**Results for crystals that contain germanium: shear modulus, density of states near the Fermi level and transverse speed of sound**

Calculations with PBEsol in VASP provide the shear modulus, density of states near the Fermi level and transverse speed of sound of 7 crystals that contain germanium, which are set out in the table below.

| crystal | structure | shear modulus (GPa) | DOS within 0.2 eV of the Fermi level (states/eV per atom) | transverse speed of sound (km/s) |
|---|---|---|---|---|
| Ti2TaGe6 | C222 | 110 | 0.3 | 3.610 |
| YGe | Cmcm | 59 | 0.5 | 3.114 |
| WSiGe | P4/mmm | 172 | 0.2 | 3.929 |
| ZrNiGe | P6_3mc | 90 | 0.3 | 3.374 |
| Hf3Ge | Pm-3n | 50 | 1.1 | 1.952 |
| MnCo2Ge | Heusler | 104 | 0.3 | 3.392 |
| Ta2SiGe | Pmm2 | 55 | 0.4 | 2.151 |

The shear modulus and the density of states near the Fermi level tend to run in opposite directions here: a higher shear modulus usually goes together with a lower density of states near the Fermi level. YGe runs against this tendency: its shear modulus of 59 GPa is higher than that of Ta2SiGe (55 GPa), yet its density of states near the Fermi level, 0.5 states/eV per atom, is higher than the 0.4 states/eV per atom found for Ta2SiGe. Of all the crystals listed, Hf3Ge shows the highest density of states near the Fermi level (1.1 states/eV per atom), while the lowest density of states near the Fermi level belongs to WSiGe (0.2 states/eV per atom).